# Calculated density, volume per atom, formation energy and band gap of crystals of space group Pmm2

Listed: density, volume per atom, formation energy and band gap of 10 crystals of space group Pmm2, computed with PW91 in SIESTA 5.4.2.

| crystal | density (g/cm³) | volume per atom (Å³) | formation energy (eV/atom) | band gap (eV) |
|---|---|---|---|---|
| LiScHf2O6 | 5.974 | 14.0 | −3.2029 | 3.373 |
| Si5Ge8Sn3 | 4.423 | 25.3 | 0.0689 | 0.000 |
| TaWSiGe | 11.859 | 16.3 | −0.0115 | 0.000 |
| MnCoPdPt5 | 16.697 | 14.9 | −0.1809 | 0.000 |
| LiHf2GaO6 | 6.349 | 13.9 | −2.5580 | 1.532 |
| LiHf2AlO6 | 6.265 | 12.9 | −2.9535 | 2.204 |
| HfTi2Pb3O9 | 8.426 | 13.7 | −2.5050 | 2.206 |
| LiHf2InO6 | 6.528 | 14.6 | −2.6645 | 1.964 |
| ZrTi2Pb3O9 | 7.575 | 13.9 | −2.4863 | 2.208 |
| Ta2SiGe | 11.481 | 16.7 | −0.1638 | 0.000 |

For the series LiHf2AlO6 2.204 eV, LiHf2GaO6 1.532 eV, LiHf2InO6 1.964 eV, one element moves down its group each time. The band gap changes direction along the way. A larger band gap mostly goes with a lower formation energy here. Compare ZrTi2Pb3O9 (band gap 2.208 eV, formation energy −2.4863 eV/atom) with LiHf2InO6 (band gap 1.964 eV, formation energy −2.6645 eV/atom). ZrTi2Pb3O9 has the larger band gap, yet the higher formation energy. Averaged over the 6 crystals that contain oxygen, the band gap is 2.248 eV. Over the remaining crystals it is 0.000 eV.

PW91 usually gives band gaps smaller than those measured.